Listed here are 8 crystals of space group Pnma that contain iridium together with their lattice parameter a, lattice parameter b, formation energy and density, each obtained from a PET-OMat-S calculation in UPET.

```
crystal  a (Å)   b (Å)  formation energy (eV/atom)  density (g/cm³)
TaVIr    6.508  4.0169                       −0.25             14.8
GaIr     6.168  3.0058                       −0.30             14.3
IrGe     5.604  3.6618                       −0.32             13.7
NbIrGe   6.467  3.9460                       −0.51             12.4
MnIrSi   6.073  3.8377                       −0.55             10.9
IrSi     5.544  3.3732                       −0.69             12.6
TaIrSi   6.410  3.8185                       −0.81             14.9
NbIrSi   6.416  3.8361                       −0.85             11.5
```

Of the crystals in the table, TaVIr has the largest lattice parameter a, at 6.508 Å, and IrSi has the smallest, at 5.544 Å. Sorting the table by lattice parameter a shows the lattice parameter b changing in the same direction in most cases, if not in all. Among the crystals that break the pattern are GaIr and IrGe, where a larger lattice parameter a for GaIr (6.168 Å against 5.604 Å) goes with a smaller lattice parameter b (3.0058 Å against 3.6618 Å). Another departure from the trend appears with TaIrSi and MnIrSi. Although the lattice parameter a of TaIrSi is larger (6.410 Å compared with 6.073 Å for MnIrSi), its lattice parameter b (3.8185 Å) is smaller than that of MnIrSi (3.8377 Å).